Results: densities of states near the Fermi level of crystals of space group Pm-3m

In the table, 15 crystals of space group Pm-3m are listed together with their densities of states near the Fermi level, obtained from PBEsol calculations performed in FLEUR MaX-R8.1. All structures were relaxed beforehand with r2SCAN, and these geometries were kept for the present calculations. The mean atomic mass in the table is not a calculated result but follows from the chemical formula.

| crystal | DOS within 0.2 eV of the Fermi level (states/eV per atom) | mean atomic mass (u) |
|---|---|---|
| GaIn3N4 | 0.239 | 58.78 |
| Sc3GaO | 0.612 | 44.12 |
| Hg3PbTe4 | 0.572 | 164.92 |
| Sc3AlO | 0.671 | 35.57 |
| Ta3VC4 | 0.447 | 80.23 |
| TaNb3C4 | 0.350 | 63.46 |
| YC6 | 0.301 | 23.00 |
| Sn | 0.587 | 118.71 |
| La3ScN | 1.155 | 95.14 |
| NbC | 1.062 | 52.46 |
| Lu3InC | 0.137 | 130.35 |
| Bi | 0.567 | 208.98 |
| La3InN | 0.511 | 109.11 |
| Ca3InO | 0.694 | 50.21 |
| Sc3InO | 0.677 | 53.14 |

Of the crystals listed, La3ScN has the highest density of states near the Fermi level, 1.155 states/eV per atom, and Lu3InC has the lowest density of states near the Fermi level, 0.137 states/eV per atom. Within this set, the density of states near the Fermi level cannot be inferred from the mean atomic mass in any clear way. No steady trend of the density of states near the Fermi level is observed on going down the group in Sc3AlO 0.671 states/eV per atom, Sc3GaO 0.612 states/eV per atom, Sc3InO 0.677 states/eV per atom.